# Mean nearest-neighbour distance, Young's modulus and elastic constant C33 of crystals that contain nitrogen

The table below lists the mean nearest-neighbour distance, Young's modulus and elastic constant C33 of 15 crystals that contain nitrogen, calculated with PET-OMat-S in UPET.

```
crystal            mean nearest-neighbour distance (Å)  Young's modulus (GPa)  C33 (GPa)
VW2N3 (P-6m2)                                     2.15                 443.76      666.0
TaNbCN (P-6)                                      2.11                 386.68      598.9
ZrHf4CN4 (R3m)                                    2.27                 362.06      398.0
Zr7HfN8 (I4/mmm)                                  2.28                 330.09      489.9
Al2InN3 (P-3m1)                                   2.11                 320.36      471.8
Ti4BS2N (P-3m1)                                   2.26                 273.57      310.9
Al3B3PN5 (P3m1)                                   1.70                 242.35      561.9
ScAl5N6 (P3m1)                                    1.92                 237.00      306.4
Zr2MoN3 (P-3m1)                                   2.24                 234.75      390.8
Ga5C3N (P6_3mc)                                   1.99                 222.27      225.9
Sc2Ga2InN5 (R3m)                                  2.21                 210.69      363.4
Sc2AlIn3N6 (P31m)                                 2.04                 150.51      204.9
ScInN2 (P-4m2)                                    2.13                 122.07      161.9
Al2In4P3N3 (P3m1)                                 2.21                  81.15      168.3
Ga4SbN3 (P6_3mc)                                  2.09                  68.30      215.4
```

In this set, a higher elastic constant C33 generally comes with a higher Young's modulus, although the relation is not strict. Al3B3PN5 goes against the trend when set beside ZrHf4CN4. Its elastic constant C33 is higher, 561.9 GPa against 398.0 GPa, while its Young's modulus is lower, 242.35 GPa against 362.06 GPa. Of all the crystals in the table, VW2N3 has the highest Young's modulus (443.76 GPa) and Ga4SbN3 has the lowest Young's modulus (68.30 GPa). Mean Young's modulus: 176.96 GPa for the 5 crystals that contain indium, 280.08 GPa for all others.